In the table I have put together the change in volume per atom, substitution energy and distance to the site's neighbours of 8 point defects in crystals that contain selenium. I calculated every value myself in CP2K 2026.2 at the optB88-vdW level.

| crystal | crystal structure | defect | change in volume (%) | substitution energy (eV) | mean distance to neighbours (Å) |
|---|---|---|---|---|---|
| PdTeSe | P3m1 | S-doped, cell of 27 atoms | −0.7 | −0.093 | 2.51 |
| SnSe2 | CdI2 type | Ir-doped, cell of 27 atoms | −3.6 | −0.216 | 2.54 |
| Hf2SeS3 | P3m1 | In-doped, cell of 24 atoms | 0.1 | 4.613 | 2.64 |
| PtSnSe4 | P-3m1 | Sb-doped, cell of 24 atoms | −0.1 | 0.604 | 2.83 |
| WMoTeSe3 | Cm | Sb-doped, cell of 24 atoms | 1.2 | 1.984 | 2.80 |
| Ge2SnTe2Se | P3m1 | Ga-doped, cell of 24 atoms | −0.5 | −0.044 | 2.93 |
| ZrTiSe4 | P2/m | La-doped, +2.4% biaxial strain in the (100) plane, cell of 24 atoms | 0.4 | 0.644 | 2.91 |
| Hf2TeSe2S | P3m1 | Sb-doped, cell of 24 atoms | −0.5 | 1.298 | 2.96 |

When I compared the change in volume per atom with the substitution energy, a larger change in volume per atom was most of the time linked to a higher substitution energy. I noticed at least one case that does not fit. With −0.1 %, the change in volume per atom of Sb-doped PtSnSe4 is larger than the −0.5 % of Sb-doped Hf2TeSe2S, but the substitution energy of Sb-doped PtSnSe4 is lower, at 0.604 eV against 1.298 eV. The defects are neutral, and their energies are for atoms exchanged with the pure elements.